Below are densities of states near the Fermi level for 16 crystals that contain palladium, as obtained from calculations with WC in FLEUR. Relaxation of the structures had been done separately with PBE. Unlike the other columns, the mean atomic mass does not come from the calculations but from the formula.

| crystal | structure | mean atomic mass (u) | DOS within 0.2 eV of the Fermi level (states/eV per atom) |
|---|---|---|---|
| Pd3Pt3Si2Ge | P-6 | 114.81 | 0.205 |
| PdPtSi2 | Pmc2_1 | 89.42 | 0.254 |
| PdPt2IrSi4 | Pm | 100.14 | 0.244 |
| Cu3Ag2PdSn2 | Pm | 93.78 | 0.316 |
| Au6PdPt | P4/mmm | 185.41 | 0.441 |
| PdIrGe2 | P2_1 | 110.97 | 0.578 |
| CaPd2P2 | I4/mmm | 62.97 | 0.376 |
| LiY3Cd2Pd2 | R-3m | 88.91 | 0.871 |
| YGa2Pd | Cmmm | 83.69 | 0.517 |
| NiPd5SiGe2 | Pm | 84.90 | 0.246 |
| Pd2Pt2Si3Ge | Pm | 94.99 | 0.279 |
| CuPdSnBi | Pmm2 | 124.41 | 0.475 |
| PdSi | Pnma | 67.25 | 0.287 |
| Cu2AgPd3Sn2 | Pm | 98.96 | 0.387 |
| NiPdSiGe | Pmm2 | 66.46 | 0.312 |
| InPd5As | P4/mmm | 103.12 | 0.178 |

LiY3Cd2Pd2 has the highest density of states near the Fermi level, at 0.871 states/eV per atom. InPd5As has the lowest, at 0.178 states/eV per atom. Within this set, mean atomic mass does not follow density of states near the Fermi level in any clear way. Averaged over the 7 entries that contain silicon, the density of states near the Fermi level is 0.261 states/eV per atom, compared with 0.460 states/eV per atom for the rest.